### Table of formation energy, lattice parameter c and effective hole mass: crystals of space group I-42d that contain tellurium

For 6 crystals of space group I-42d that contain tellurium, the formation energy, lattice parameter c and effective hole mass were calculated with HSE06, using VASP. The values are collected below.

<table>
<tr><th>crystal</th><th>formation energy (eV/atom)</th><th>c (Å)</th><th>hole mass (mₑ)</th></tr>
<tr><td>AlCuTe2</td><td>-0.513</td><td>12.02</td><td>0.3</td></tr>
<tr><td>MgHgTe2</td><td>-0.646</td><td>13.08</td><td>0.3</td></tr>
<tr><td>AlAuTe2</td><td>-0.409</td><td>12.24</td><td>0.2</td></tr>
<tr><td>AlAgTe2</td><td>-0.499</td><td>12.10</td><td>0.3</td></tr>
<tr><td>NaAlTe2</td><td>-0.821</td><td>10.80</td><td>0.5</td></tr>
<tr><td>GaAgTe2</td><td>-0.403</td><td>12.15</td><td>0.2</td></tr>
</table>

No crystal here has a formation energy above that of GaAgTe2, which is -0.403 eV/atom, and none has one below that of NaAlTe2, which is -0.821 eV/atom. On the whole, the effective hole mass falls as the formation energy rises: where the formation energy is higher, the effective hole mass tends to be smaller.